Calculated maximum zone-centre phonon frequencies without LO shift are tabulated for 13 crystals of space group I-4. Calculations were done with SevenNet-l3i5 in SevenNet. The mean atomic mass column is fixed by composition and is not a result of the calculations.

```
crystal     max. phonon at Γ, no LO shift (cm⁻¹)  mean atomic mass (u)
ScPO4                                    1049.96                 23.32
Mg4ScNbO8                                 813.80                 25.93
Si4SnC5                                   744.58                 29.11
Sc2CdO4                                   666.93                 38.05
LiYZrHfO6                                 809.29                 46.16
TaMoSb2O8                                 799.81                 54.03
LiZrHfBiO6                                793.30                 58.16
MgBeGe2As4                                449.99                 59.78
Cd2SiSnP4                                 424.05                 61.94
MgCdPb2P4                                 295.95                 84.38
Ga2CuAuSe4                                215.08                 89.48
AlTlCdTe4                                 287.69                122.02
MgCdPb2Sb4                                222.66                129.77
```

- ScPO4 has the highest maximum zone-centre phonon frequency without LO shift in the table, at 1049.96 cm⁻¹. Ga2CuAuSe4 has the lowest, at 215.08 cm⁻¹.
- A tendency is seen: as the maximum zone-centre phonon frequency without LO shift rises, the mean atomic mass mostly falls.
- Compare LiYZrHfO6 (maximum zone-centre phonon frequency without LO shift 809.29 cm⁻¹, mean atomic mass 46.16 u) with Si4SnC5 (maximum zone-centre phonon frequency without LO shift 744.58 cm⁻¹, mean atomic mass 29.11 u). LiYZrHfO6 has the higher maximum zone-centre phonon frequency without LO shift, yet the higher mean atomic mass.
- The 6 crystals that contain oxygen have a mean maximum zone-centre phonon frequency without LO shift of 822.18 cm⁻¹, the others a mean of 377.14 cm⁻¹.